## Computed formation energy, Young's modulus and Debye temperature for a set of crystals that contain silicon

The following table contains calculated values of formation energy, Young's modulus and Debye temperature for 21 crystals that contain silicon. The calculations were carried out in the unnamed plane-wave code with HSE06. It should be kept in mind that the mean atomic mass follows from the formula and is not a result of the calculations.

| crystal | formation energy (eV/atom) | Young's modulus (GPa) | elastic Debye temperature (K) | mean atomic mass (u) |
|---|---|---|---|---|
| NbMoSi4 (P4/mmm) | -0.5152 | 411 | 737.73 | 50 |
| LiIr2Si (Heusler) | -0.8487 | 379 | 464.36 | 105 |
| ZrTaCo4Si4 (Cmmm) | -0.5136 | 341 | 581.20 | 62 |
| LiCoIrSi (F-43m) | -0.5468 | 339 | 526.63 | 72 |
| ZrCo2Si2 (I4/mmm) | -0.6779 | 335 | 629.55 | 53 |
| V3WSi2 (Fmm2) | -0.4392 | 309 | 537.85 | 65 |
| Nb2PtSi2 (Immm) | -0.8641 | 299 | 468.49 | 87 |
| Zn2SiSnO6 (R3) | -1.8503 | 290 | 653.17 | 37 |
| Al3Co4Si (R3) | -0.2775 | 285 | 623.10 | 43 |
| NiIrSi2 (Pmc2_1) | -0.6975 | 261 | 453.40 | 77 |
| PtRhSi (half-Heusler) | -0.9962 | 230 | 360.28 | 109 |
| Si2Ge3SnN8 (Pm) | -0.3262 | 218 | 594.90 | 36 |
| NiSi (Pnma) | -0.5262 | 144 | 434.22 | 43 |
| Zn3SiGe2P6 (C2) | -0.2801 | 136 | 458.38 | 46 |
| Ca6SiGeO2 (P4/mmm) | -1.5527 | 128 | 512.81 | 37 |
| Mg3ZnSi2 (Pn-3m) | -0.0935 | 104 | 484.82 | 32 |
| Ga2SiS (I-42d) | -0.3224 | 101 | 384.68 | 50 |
| MgZnSi2Sb2As2 (C2) | -0.1722 | 82 | 304.91 | 67 |
| MgCu2SiSe2S2 (Fmm2) | -0.7664 | 74 | 319.68 | 50 |
| MgSiSbAs (I2_12_12_1) | -0.2357 | 70 | 293.10 | 62 |
| AuSi (NiAs type) | 0.2401 | 55 | 176.75 | 113 |

In general, the Young's modulus tends to be higher where the Debye temperature is higher. This is a tendency, not a strict rule. The trend does not hold everywhere. Compared with LiIr2Si, Al3Co4Si has a higher Debye temperature (623.10 K against 464.36 K), but its Young's modulus is lower (285 GPa against 379 GPa). A further exception is found for Si2Ge3SnN8 and Nb2PtSi2. The higher Debye temperature is held by Si2Ge3SnN8 (594.90 K against 468.49 K), yet its Young's modulus is lower: 218 GPa compared with 299 GPa for Nb2PtSi2. The 4 crystals that contain magnesium have a mean Young's modulus of 82 GPa. For the others, a mean of 251 GPa is found. Of all crystals in the table, NbMoSi4 has the highest Young's modulus, 411 GPa, while AuSi has the lowest Young's modulus, 55 GPa.